This entry collects the minimum direct gaps of 8 crystals of space group Pm. The values are results of rSCAN calculations performed with GPAW. These calculations start from structures that had been relaxed with r2SCAN+D3(BJ). The mean atomic mass is not a result of the calculations. It follows directly from the chemical formula.

| crystal | minimum direct gap (eV) | mean atomic mass (u) |
|---|---|---|
| Al8Te3Se3S2 | 1.253 | 56.23 |
| Ga8Te3Se3S2 | 1.063 | 77.60 |
| GaIn3Se4 | 0.789 | 91.26 |
| Sc3SbTe4Se2 | 0.818 | 92.50 |
| Ga3SbTe4Se2 | 0.820 | 99.93 |
| In8Te3Se3S2 | 0.670 | 100.15 |
| SbAs3Te4Se2 | 0.463 | 101.49 |
| Bi3SbTe4Se2 | 0.420 | 141.70 |

A tendency is apparent: the mean atomic mass is mostly lower in those crystals where the minimum direct gap is larger. An exception is found in Ga3SbTe4Se2 and GaIn3Se4. The minimum direct gap of Ga3SbTe4Se2 is larger (0.820 eV against 0.789 eV), but its mean atomic mass, at 99.93 u, is higher than that of GaIn3Se4, at 91.26 u.